## Results for copper vacancies: defect formation energy, outward shift of the neighbours, density of states near the Fermi level and maximum shift of a host atom

The table below holds the defect formation energy, outward shift of the neighbours, density of states near the Fermi level and maximum shift of a host atom of 18 copper vacancies. All values were calculated with PBEsol in GPAW.

| crystal | crystal structure | defect | defect formation energy (eV) | mean outward shift of neighbours (Å) | DOS within 0.4 eV of the Fermi level (states/eV per atom) | max. shift of a host atom (Å) |
|---|---|---|---|---|---|---|
| Al6CuPt | P4/mmm | Cu vacancy, cell of 31 atoms | 0.501 | −0.033 | 0.376 | 0.12 |
| SrTiCuH6 | F-43m | Cu vacancy, cell of 35 atoms | 0.785 | 0.086 | 0.590 | 0.15 |
| Al4CoCu | P4/mmm | Cu vacancy, cell of 23 atoms | 0.764 | −0.054 | 0.459 | 0.09 |
| NiCu7 | Fm-3m | Cu vacancy (next to 12 Cu), cell of 31 atoms | 1.205 | −0.031 | 0.388 | 0.03 |
| YCu5 | P6/mmm | Cu vacancy (8-fold site), cell of 35 atoms | 1.298 | −0.033 | 0.518 | 0.04 |
| Al8Cu3Ru | C222 | Cu vacancy (site 3 of 3), cell of 35 atoms | 1.310 | −0.042 | 0.423 | 0.06 |
| NbCu2 | cubic Laves | Cu vacancy, cell of 23 atoms | 1.451 | −0.126 | 1.263 | 0.15 |
| Mg3CuO4 | Pm-3m | Cu vacancy, cell of 31 atoms | 0.572 | 0.176 | 0.163 | 0.18 |
| CuPt | R-3m | Cu vacancy, cell of 31 atoms | 1.316 | −0.020 | 0.555 | 0.02 |
| ScCu2IN2 | P-6m2 | Cu vacancy, cell of 23 atoms | 1.063 | 0.105 | 0.704 | 0.14 |
| Cu7Ir | P4/mmm | Cu vacancy (site 3 of 4), cell of 31 atoms | 1.550 | −0.027 | 0.627 | 0.03 |
| Al5CuWMo | P4/mmm | Cu vacancy, cell of 31 atoms | 1.481 | −0.016 | 0.194 | 0.02 |
| Al5Cu | Cmmm | Cu vacancy, cell of 35 atoms | 0.771 | −0.005 | 0.388 | 0.02 |
| CuIr | P4/mmm | Cu vacancy, cell of 31 atoms | 1.648 | −0.043 | 1.370 | 0.05 |
| TiAl2Cu | P4/mmm | Cu vacancy, cell of 31 atoms | 0.512 | −0.036 | 0.497 | 0.07 |
| CuSe2 | Pa-3 | Cu vacancy, cell of 23 atoms | 0.538 | 0.021 | 0.597 | 0.05 |
| CuPtSn2 | P-6m2 | Cu vacancy, cell of 31 atoms | 0.579 | −0.073 | 0.393 | 0.10 |
| SrCuP | P6_3/mmc | Cu vacancy, cell of 23 atoms | 0.716 | 0.053 | 0.180 | 0.09 |

The outward shift of the neighbours of the Cu vacancy in Mg3CuO4, 0.176 Å, is the largest in the table, and that of the Cu vacancy in NbCu2, −0.126 Å, is the smallest. The values of density of states near the Fermi level and outward shift of the neighbours in the table appear unrelated. Defect energies are given for neutral defects, with atoms exchanged with the pure elements.